## Band gaps of crystals that contain selenium

Given below are band gaps of 9 crystals that contain selenium, as calculated with WC using Elk. The geometries used here come from an earlier relaxation with r2SCAN. No calculation was needed for the mean atomic mass, which follows directly from the formula.

| crystal | mean atomic mass (u) | band gap (eV) |
|---|---|---|
| Cd2Pb2TeSeS2 (Amm2) | 113.7 | 0.72 |
| Cd2Hg2TeSeS2 (Amm2) | 112.1 | 0.00 |
| Cd2TeSe (P-4m2) | 107.8 | 0.31 |
| CdSe (rock salt) | 95.7 | 0.00 |
| In2CdSe4 (P-42m) | 94.0 | 0.81 |
| NbSe (WC type) | 85.9 | 0.00 |
| Cd2SeS (P-4m2) | 84.0 | 0.60 |
| MgCdSeS (Pmm2) | 61.9 | 1.49 |
| Li2NbSe2 (P-4m2) | 52.9 | 0.00 |

The mean band gap is 0.70 eV for the 4 crystals that contain sulfur and 0.22 eV for all others. The band gap and the mean atomic mass vary independently of each other in this set, as far as can be seen.

Measured band gaps are usually larger than those calculated with WC.